Table of band gap and surface energy for films with (010) faces that contain arsenic

This page collects band gap and surface energy for 15 films with (010) faces that contain arsenic. All values come from LDA calculations in GPAW.

```
crystal          crystal structure    film  band gap (eV)  surface energy (J/m²)
AlIn3As4(010)                   Cm  10.5 Å           0.75                  0.695
AlGa4As5(010)                   Cm   6.0 Å           0.15                  0.861
Nb2AsP(010)                   Imm2   6.8 Å           0.00                  2.820
Al3GaSbAs3(010)                 Cm  10.2 Å           0.59                  0.807
AlIn2As2P(010)                  Cm   8.3 Å           1.14                  0.760
Al2In2As3P(010)                 Cm   4.1 Å           1.71                  0.638
GaIn2AsP2(010)                Imm2   6.1 Å           0.36                  0.903
Ga3AlAs4(010)                   Cm   6.0 Å           0.80                  0.783
Ga3AsP2(010)                  Imm2  17.5 Å           0.79                  0.977
Al3Sb2As(010)                 Imm2  19.0 Å           0.56                  0.717
ZrAs2(010)                    Pnma   7.3 Å           0.00                  1.554
RbKRe4As4(010)                C2/m   5.9 Å           0.00                  1.588
In3As2P(010)                  Imm2  12.7 Å           0.71                  0.651
AlCoNiAs(010)               Pmc2_1  11.4 Å           0.00                  2.430
GaAl3As4(010)                   Cm   4.0 Å           1.91                  0.711
```

As a rule, where the surface energy is higher, the band gap is smaller. The tendency does not hold for AlIn2As2P(010) and In3As2P(010). With 0.760 J/m² against 0.651 J/m², AlIn2As2P(010) has the higher surface energy, yet its band gap (1.14 eV) is larger than that of In3As2P(010) (0.71 eV). The 5 crystals that contain indium have a mean surface energy of 0.729 J/m², the others one of 1.325 J/m².